Computed maximum atomic spin moment and maximum gap near the Fermi level for phosphorus-doped crystals

The table lists the maximum atomic spin moment and maximum gap near the Fermi level of 8 phosphorus-doped crystals, calculated with r2SCAN+D4 in the unnamed plane-wave code.

```
crystal,crystal structure,defect,max. spin moment of an atom (μB),max. gap near the Fermi level (eV)
BaAl2Se2S2,Cccm,"P-doped, cell of 28 atoms",0.428,2.265
Ca2Ga2O5,Ima2,"P-doped, cell of 36 atoms",0.365,1.077
AlAgO2,R-3m,"P-doped, cell of 52 atoms",0.354,0.791
MgO,rock salt,"P-doped, cell of 32 atoms",0.330,3.809
ZnO,rock salt,"P-doped, cell of 54 atoms",0.255,0.728
BiSeO,I4/mmm,"P-doped, cell of 30 atoms",0.185,0.372
LiC2O2,C2/m,"P-doped, cell of 50 atoms",0.138,1.160
CdHClO,P6_3mc,"P-doped, cell of 32 atoms",0.065,1.833
```

The largest maximum gap near the Fermi level belongs to P-doped MgO (3.809 eV), the smallest to P-doped BiSeO (0.372 eV). The maximum gap near the Fermi level varies without a discernible dependence on the maximum atomic spin moment.